# Calculated ionisation energy, electron affinity and band gap for sheets that contain tin

We look at 14 sheets that contain tin. Their ionisation energy, electron affinity and band gap were calculated with PBE+D3(BJ). The code was VASP.

| crystal | form | ionisation energy (eV) | electron affinity (eV) | band gap (eV) |
|---|---|---|---|---|
| GeSnC2 | single layer | 4.7 | 3.165 | 1.5 |
| ZrSnN2Cl2 | single layer | 7.1 | 5.664 | 1.4 |
| Pt2SnSe6 | single layer | 5.4 | 4.399 | 1.0 |
| Pt3SnS8 | 2 layers | 5.8 | 4.873 | 0.9 |
| SnSe | single layer | 4.4 | 3.502 | 0.9 |
| ZrSn2S6 | 2 layers | 6.6 | 5.656 | 0.9 |
| GeSnS4 | 2 layers | 6.4 | 5.576 | 0.9 |
| Ti2Sn3S10 | 2 layers | 6.3 | 5.587 | 0.7 |
| ZrSn3S8 | 2 layers | 6.6 | 5.845 | 0.7 |
| SnSe2 | parallel, Se over Se | 5.9 | 5.233 | 0.7 |
| HfSn3Se8 | 3 layers | 6.0 | 5.671 | 0.3 |
| GeSn3Se8 | 2 layers | 5.8 | 5.545 | 0.3 |
| TiSn3Se8 | 2 layers | 5.9 | 5.782 | 0.2 |
| GeSnSe4 | 2 layers | 5.7 | 5.572 | 0.0 |

ZrSn3S8 has the largest electron affinity, at 5.845 eV. GeSnC2 has the smallest, at 3.165 eV. As a rule, a larger electron affinity comes with a higher ionisation energy. The rule is not strict. The tendency does not hold for TiSn3Se8 and GeSnS4. The electron affinity is 5.782 eV for TiSn3Se8 and 5.576 eV for GeSnS4. The ionisation energy is 5.9 eV for TiSn3Se8 and 6.4 eV for GeSnS4, so lower for TiSn3Se8.